The values in the following table are the lattice thermal conductivity at 300 K and lattice parameter a of 9 crystals with the zinc-blende structure. I obtained them from PET-OMAD-S+D3(BJ) calculations carried out in UPET.

```
crystal  lattice thermal conductivity at 300 K (W/(m K))  a (Å)
InSb                                                  14   6.44
ZnTe                                                  21   6.00
InP                                                   58   5.82
GaAs                                                  35   5.60
ZnS                                                   46   5.31
BeSe                                                 120   5.08
ZnO                                                   49   4.53
BP                                                   476   4.49
SiC                                                  539   4.33
```

The lattice parameter a ranges from 4.33 Å for SiC to 6.44 Å for InSb. A higher lattice thermal conductivity at 300 K mostly goes with a smaller lattice parameter a in this table. Compare InP and ZnS. Although the lattice thermal conductivity at 300 K of InP (58 W/(m K)) is higher than that of ZnS (46 W/(m K)), the lattice parameter a of InP (5.82 Å) is larger than that of ZnS (5.31 Å).